Crystals that contain germanium and their elastic constant C33 and minimum optical phonon frequency

For 17 crystals that contain germanium, the table gives the elastic constant C33 and minimum optical phonon frequency. The calculations used PBE as implemented in the unnamed plane-wave code.

```
crystal    structure  C33 (GPa)  min. optical phonon at Γ (cm⁻¹)
Cd2GeSnO6         R3        185                            78.90
Pt2SiGe       P4/mmm        182                           −63.28
ZnIn2GeO6      P-6m2        121                            66.63
SiGe           P-6m2        177                            51.54
La3ScGe3       P-6m2         63                            63.70
SiGe            R-3m        163                            84.86
Zn4SiGeO8        I-4        160                            95.73
MgGeN2          P3m1        263                           158.05
NbGe2         I4/mmm        302                           154.07
GeSnC14        P-42m        584                           197.39
Si5GeC4          I-4        308                           218.90
Ti4SiGe        P-6m2        270                           131.25
Si4Ge5Sn       I-4m2        117                            53.05
SrCaGe2O6     P4/mmm        286                            87.01
Ge2SeS          R-3m        104                          −107.81
GeSn5N8          I-4        132                            80.12
Ge3Sn3N8        R-3m        397                            91.04
```

In general, a higher minimum optical phonon frequency goes with a higher elastic constant C33, with some exceptions. An exception is ZnIn2GeO6. Its minimum optical phonon frequency is higher than that of Pt2SiGe (66.63 cm⁻¹ against −63.28 cm⁻¹), but its elastic constant C33 is lower: 121 GPa against 182 GPa. The highest minimum optical phonon frequency in the table is that of Si5GeC4, 218.90 cm⁻¹. The lowest is that of Ge2SeS, −107.81 cm⁻¹.

We report imaginary phonon frequencies as negative values. Their presence indicates that the structure does not remain stable in this form.